### Reading a table of crystals of space group Amm2: mean nearest-neighbour distance and formation energy

The mean nearest-neighbour distance and formation energy of 10 crystals of space group Amm2 appear in the table that follows. They come from calculations with r2SCAN, carried out in VASP. Unlike the other columns, the mean atomic mass needs no calculation beyond the formula itself.

| crystal | mean nearest-neighbour distance (Å) | formation energy (eV/atom) | mean atomic mass (u) |
|---|---|---|---|
| KNbO3 | 2.073 | -2.8280 | 36.00 |
| Ba2NbSbO6 | 2.159 | -2.6821 | 58.53 |
| BaSr3Zr2O8 | 2.193 | -3.4244 | 50.76 |
| Zr2Hf2TaNbN6 | 2.205 | -1.7027 | 74.78 |
| Ta3P2C | 2.258 | -0.3066 | 102.80 |
| Ni8Si6GeSn | 2.326 | -0.2861 | 51.84 |
| Ni5PdGe3 | 2.364 | -0.2747 | 68.64 |
| In5PS4Cl2 | 2.569 | -0.5493 | 67.02 |
| Y2Mg3Zn5 | 2.669 | -0.1725 | 57.76 |
| Y3Sc3FeP2 | 2.764 | -0.7197 | 57.71 |

The mean nearest-neighbour distance is largest for Y3Sc3FeP2 (2.764 Å) and smallest for KNbO3 (2.073 Å). As a general tendency, where the formation energy is higher, the mean nearest-neighbour distance is larger too. Compare Ni8Si6GeSn with Y3Sc3FeP2. The formation energy of Ni8Si6GeSn is higher (-0.2861 eV/atom against -0.7197 eV/atom), while its mean nearest-neighbour distance is smaller (2.326 Å against 2.764 Å). These calculations say nothing about whether each crystal can be made, and a number of them exist only on paper.